# Crystals that contain cadmium and their effective hole mass and Debye temperature

So what we're looking at is effective hole mass and Debye temperature for 7 crystals that contain cadmium, all calculated with PBEsol in VASP 6.6.1. Calculations of this kind do not show whether all of these crystals can be made, and some of them exist only on paper.

| crystal | hole mass (mₑ) | elastic Debye temperature (K) |
|---|---|---|
| CdTe2 (Pa-3) | 0.28 | 160.6 |
| ZnCd2HgTe4 (Cm) | 0.08 | 165.5 |
| Cd2TeSe (Pmn2_1) | 0.12 | 169.5 |
| Mg2ZnCdTe4 (Cm) | 0.35 | 179.3 |
| Li2CdCl4 (spinel) | 1.35 | 226.4 |
| Zr2CdHgS6 (R32) | 0.85 | 268.6 |
| HfTiCd2O6 (R3) | 1.90 | 457.7 |

For Debye temperature, the two ends are HfTiCd2O6 at 457.7 K and CdTe2 at 160.6 K. If you sort by effective hole mass, you'll see that the Debye temperature mostly goes up along with it, so a larger effective hole mass tends to come with a higher Debye temperature. Not every crystal fits, though. CdTe2 has an effective hole mass of 0.28 mₑ against 0.08 mₑ for ZnCd2HgTe4, but its Debye temperature, at 160.6 K, is lower than the 165.5 K of ZnCd2HgTe4.